**Table of density and volume per atom, crystals of space group P-6m2**

The table gives density and volume per atom of 9 crystals of space group P-6m2. These are calculated values, obtained with PBE in VASP. Unlike the other columns, mean atomic mass is not a calculated value. It is set by the formula.

```
crystal,density (g/cm³),mean atomic mass (u),volume per atom (Å³)
Al3Pd,4.504,46.8,17.3
Ti4RuC,5.703,50.8,14.8
AlCu2,6.441,51.4,13.2
Ga5N,6.157,60.4,16.3
LaSiO,5.599,61.0,18.1
Ga4SbAs,5.793,79.3,22.7
Hf4Al3Cl,5.900,103.8,29.2
GeSbTe3,4.967,115.4,38.6
Bi2Te3,6.976,160.2,38.1
```

The volume per atom of GeSbTe3 is the largest in the set (38.6 Å³). The volume per atom of AlCu2 is the smallest (13.2 Å³). The trend is positive. Crystals whose volume per atom is larger usually show a higher mean atomic mass. Al3Pd and AlCu2 go against this. Al3Pd has the larger volume per atom (17.3 Å³ against 13.2 Å³), yet its mean atomic mass is lower: 46.8 u against 51.4 u.